Calculated work function, surface energy and density of states near the Fermi level for films that contain tungsten

Each row holds one of 9 films that contain tungsten, with its work function, surface energy and density of states near the Fermi level as calculated by PBE in GPAW 26.7.0.

| crystal | crystal structure | film | work function (eV) | surface energy (J/m²) | DOS within 0.2 eV of the Fermi level (states/eV per atom) |
|---|---|---|---|---|---|
| W2MoSi4Ge2(010) | Imm2 | 19.6 Å | 4.832 | 2.172 | 0.40 |
| WP2(100) | Cmc2_1 | 9.6 Å | 4.791 | 2.338 | 0.61 |
| TaW(010) | Cmmm | 13.8 Å | 4.750 | 2.736 | 0.87 |
| NbWMo2(010) | Cmm2 | 9.1 Å | 4.550 | 2.789 | 0.82 |
| W2Si3Ge(010) | Amm2 | 9.2 Å | 4.366 | 2.059 | 0.55 |
| Ta3WO8(010) | Cmmm | 10.6 Å | 4.338 | 1.275 | 0.54 |
| AlWCN(11-20) | P3m1 | 6.2 Å | 4.257 | 1.645 | 0.33 |
| VWCN(11-20) | R3m | 7.6 Å | 4.193 | 2.202 | 0.62 |
| Ta4WC5(100) | I4/m | 14.1 Å | 3.854 | 1.921 | 0.35 |

In most cases, a crystal whose surface energy is higher also has a higher density of states near the Fermi level. The tendency does not hold for Ta4WC5(100) and Ta3WO8(010). Although Ta4WC5(100) has a higher surface energy (1.921 J/m², against 1.275 J/m² for Ta3WO8(010)), its density of states near the Fermi level of 0.35 states/eV per atom is lower than the 0.54 states/eV per atom of Ta3WO8(010).